### Table of maximum gap near the Fermi level and maximum atomic spin moment for point defects in crystals that contain aluminium

The table lists the maximum gap near the Fermi level and maximum atomic spin moment of 8 point defects in crystals that contain aluminium. All values were calculated with PBE+D3(BJ) in CP2K. All structures had first been relaxed with PBEsol.

```
crystal    crystal structure                                      defect  max. gap near the Fermi level (eV)  max. spin moment of an atom (μB)
Al3GaO6                   Cm  Al vacancy (site 3 of 3), cell of 29 atoms                               3.796                              0.66
AlGaO3                   R32                Al vacancy, cell of 39 atoms                               3.746                              0.44
AlGaIn2O6                 R3                  Hg-doped, cell of 40 atoms                               1.284                              0.12
LiAlS2                   R3m                Al vacancy, cell of 27 atoms                               1.222                              0.45
K2AlF5                P4/mmm                  Hg-doped, cell of 32 atoms                               3.645                              0.26
LuAlGa2O6                 R3                  Mg-doped, cell of 40 atoms                               3.405                              0.09
InAlN2                    Cm  In vacancy (site 1 of 3), cell of 35 atoms                               0.619                              0.73
Al2SbAs                P-4m2            H interstitial, cell of 33 atoms                               0.609                              0.36
```

The maximum gap near the Fermi level does not follow the maximum atomic spin moment in any clear way in this table.